Minimum direct gaps for a set of crystals of three elements

The table lists the minimum direct gaps of 14 crystals of three elements, calculated with PBE+D3(BJ) in Quantum ESPRESSO. Prior to these calculations, all structures were relaxed with PBEsol. The mean atomic mass listed in the table is obtained from the formula and does not depend on the calculations.

\begin{tabular}{lrr}
\hline
crystal & minimum direct gap (eV) & mean atomic mass (u) \\
\hline
Cs2HgTe2 (Pbam) & 1.825 & 144.3 \\
KCuO (I4/mmm) & 1.431 & 39.5 \\
AlInSe3 (R32) & 0.371 & 75.7 \\
Al2AsP (R3m) & 2.203 & 40.0 \\
B2PN (P-4m2) & 0.428 & 16.7 \\
RbCuO (I4/mmm) & 1.243 & 55.0 \\
Al2SnO5 (Cmcm) & 3.427 & 31.6 \\
Ge2SiN4 (I-42d) & 2.578 & 32.8 \\
Rb2SnBr6 (Fm-3m) & 1.194 & 85.5 \\
CdPbSe2 (Pmn2\_1) & 1.042 & 119.4 \\
Cs3I2Br (Cmmm) & 4.034 & 122.1 \\
Ga2CdO4 (spinel) & 1.887 & 45.1 \\
In2Ge2O7 (C2/m) & 2.086 & 44.3 \\
Ca3CdO4 (Cmmm) & 2.969 & 37.1 \\
\hline
\end{tabular}

No crystal in the table exceeds the minimum direct gap of Cs3I2Br (4.034 eV), and none falls below that of AlInSe3 (0.371 eV). No clear relation between minimum direct gap and mean atomic mass is apparent in this table.